## Calculated maximum shift of a host atom and density of states near the Fermi level for point defects in crystals that contain ruthenium

The table lists maximum shift of a host atom and density of states near the Fermi level for 12 point defects in crystals that contain ruthenium. All values were calculated with r2SCAN in the unnamed code.

| crystal | crystal structure | defect | max. shift of a host atom (Å) | DOS within 0.4 eV of the Fermi level (states/eV per atom) |
|---|---|---|---|---|
| RuSi | CsCl type | Ru vacancy, cell of 31 atoms | 0.11 | 0.188 |
| Al3Rh2Ru | P4/mmm | Rh-on-Ru antisite, cell of 24 atoms | 0.02 | 0.215 |
| Al6Co3NiRu2 | Pmmm | Al-on-Co antisite (site 1 of 2), cell of 24 atoms | 0.14 | 0.291 |
| MgRuSn4 | I4/mcm | Ru vacancy, cell of 23 atoms | 0.05 | 0.318 |
| Al2NiRu | P4/mmm | Al-on-Ru antisite, cell of 32 atoms | 0.11 | 0.330 |
| Sc3AuRu2 | P4/mmm | C interstitial, cell of 25 atoms | 0.19 | 0.419 |
| LaRu2As2 | I4/mmm | Ru interstitial, cell of 26 atoms | 0.42 | 0.452 |
| RuO2 | rutile | C interstitial, cell of 25 atoms | 0.42 | 0.454 |
| Al3Ru4Mo | I4/mmm | Ru-on-Mo antisite, cell of 32 atoms | 0.01 | 0.537 |
| RuW | WC type | Ru-on-W antisite, cell of 36 atoms | 0.03 | 0.801 |
| Nb7Ru | I4/mmm | Nb vacancy (site 1 of 3), cell of 31 atoms | 0.06 | 0.898 |
| AlGa5Ru6 | Pmmm | Ga vacancy (site 2 of 3), cell of 23 atoms | 0.08 | 0.935 |

The highest density of states near the Fermi level in the table belongs to the Ga vacancy in AlGa5Ru6. The lowest belongs to the Ru vacancy in RuSi. Is maximum shift of a host atom related to density of states near the Fermi level in this table? Not in any clear way.